Here we compare 14 crystals with the Heusler structure by their shear modulus, bulk modulus and lattice parameter a. The values are not measured but calculated, with PBEsol in VASP.

```
crystal  shear modulus (GPa)  bulk modulus (GPa)  a (Å)
CsNa2As                  4.0               21.21  7.665
LuPd2Pb                 27.8              115.59  6.717
TaGaCu2                 27.9              175.80  6.026
LiNi2Sn                 30.3              125.24  5.919
LiGa2Pt                 37.1              118.88  6.088
LuTlCu2                 39.7              100.07  6.490
ZrZnCu2                 46.2              138.50  6.129
TiTaMo2                 48.7              215.01  6.329
BeAlNi2                 57.8              179.50  5.487
TiAlNi2                 71.8              179.99  5.826
TiTaFe2                 79.5              224.88  5.946
AlCo2Ru                 85.5              216.61  5.772
MnGaCo2                 96.0              218.99  5.633
TiAlRu2                100.5              228.53  6.025
```

By and large, the shear modulus falls as the lattice parameter a rises in this table, so that a larger lattice parameter a usually means a lower shear modulus. Not every pair fits, however. For TiAlRu2 and BeAlNi2 the lattice parameter a is 6.025 Å and 5.487 Å, and the shear modulus is 100.5 GPa and 57.8 GPa, so the larger lattice parameter a here goes with the higher shear modulus. TiTaMo2 and LiNi2Sn also run against the tendency. Although the lattice parameter a of TiTaMo2 is larger (6.329 Å, compared with 5.919 Å for LiNi2Sn), its shear modulus is higher, at 48.7 GPa as opposed to 30.3 GPa. The lattice parameter a ranges from 5.487 Å for BeAlNi2 to 7.665 Å for CsNa2As.